## Computed densities of states near the Fermi level for crystals of space group Pmm2 that contain silicon

The following table holds densities of states near the Fermi level of 8 crystals of space group Pmm2 that contain silicon, as computed with AM05 in VASP. We take structures that were relaxed beforehand with PBEsol, not with the method of these calculations. We take the mean atomic mass from the formula, not from the calculations.

```
crystal     mean atomic mass (u)  DOS within 0.2 eV of the Fermi level (states/eV per atom)
NiPdSiGe                      66                                                      0.295
Ti2TaMoSi4                    61                                                      0.438
Si3Ge3PbC                     65                                                      0.215
TaV2MoSi4                     61                                                      0.618
Si3Ge3SnC                     54                                                      0.172
Zr2TaMoSi4                    71                                                      0.524
TaSi3Ge3C                     62                                                      0.262
Hf2TaMoSi4                    93                                                      0.433
```

Comparing the density of states near the Fermi level with the mean atomic mass across the table reveals no clear pattern. These results do not settle whether all the crystals can be made. A few of them exist only on paper.